The values in this table are Young's modulus and volume per atom for 9 crystals of space group Pm, calculated in UPET 0.3.1 at the PET-MAD-S 1.6 level.

| crystal | Young's modulus (GPa) | volume per atom (Å³) |
|---|---|---|
| Y2Sc3Al2InN8 | 289 | 11.52 |
| Al2Ga4SbN5 | 193 | 13.26 |
| ZrHfAs2P2 | 180 | 17.85 |
| Si3GeSnC3 | 140 | 15.26 |
| Al6SbAs2P3 | 102 | 22.67 |
| Y2GaBSb4 | 84 | 27.30 |
| Ga4In4Sb7As | 62 | 31.16 |
| ZnCdHg2S4 | 48 | 24.16 |
| Mg3In3Si2 | 35 | 22.33 |

The largest volume per atom in the table belongs to Ga4In4Sb7As (31.16 Å³), and the smallest to Y2Sc3Al2InN8 (11.52 Å³). Crystals with a larger volume per atom tend to have a lower Young's modulus, though this is a tendency rather than a strict rule.

The trend does not hold everywhere. Y2GaBSb4 has a larger volume per atom than Mg3In3Si2 (27.30 Å³ vs. 22.33 Å³), and still its Young's modulus (84 GPa) is higher than that of Mg3In3Si2 (35 GPa). Splitting the table helps here: the 3 crystals that contain aluminium average 15.82 Å³ in volume per atom, the others 23.01 Å³.